Below, 8 films that contain selenium are compared by their ionisation energy and band gap. Every entry is a calculated result, obtained with PBEsol+D3 in GPAW. Before these calculations, all structures were relaxed with r2SCAN.

```
crystal            crystal structure    film  ionisation energy (eV)  band gap (eV)
Mg5Te3Se2(100)                  C2/m   9.2 Å                    5.23           1.56
MgSe(11-20)                 wurtzite  10.5 Å                    6.21           2.78
NaInSe2(11-20)                  R-3m   9.9 Å                    4.95           0.98
GaAgSe2(110)                   I-42d   4.2 Å                    6.05           2.27
Cd5SeS4(100)                    Imm2   8.3 Å                    6.01           1.60
BeCd4Te3Se2(010)                  Cm   6.5 Å                    5.52           1.69
MgCd2Te2Se(11-20)               P3m1   8.9 Å                    5.57           1.72
ZnHgTeSe(11-20)                  R3m   8.6 Å                    5.27           1.13
```

The ionisation energy ranges from 4.95 eV for NaInSe2(11-20) to 6.21 eV for MgSe(11-20). A higher ionisation energy usually goes together with a larger band gap in this table. The tendency does not hold for Cd5SeS4(100) and BeCd4Te3Se2(010): Cd5SeS4(100) has the higher ionisation energy, 6.01 eV against 5.52 eV, but a smaller band gap, 1.60 eV against 1.69 eV. The 4 crystals that contain tellurium have a mean ionisation energy of 5.40 eV. For the others, the mean is 5.80 eV.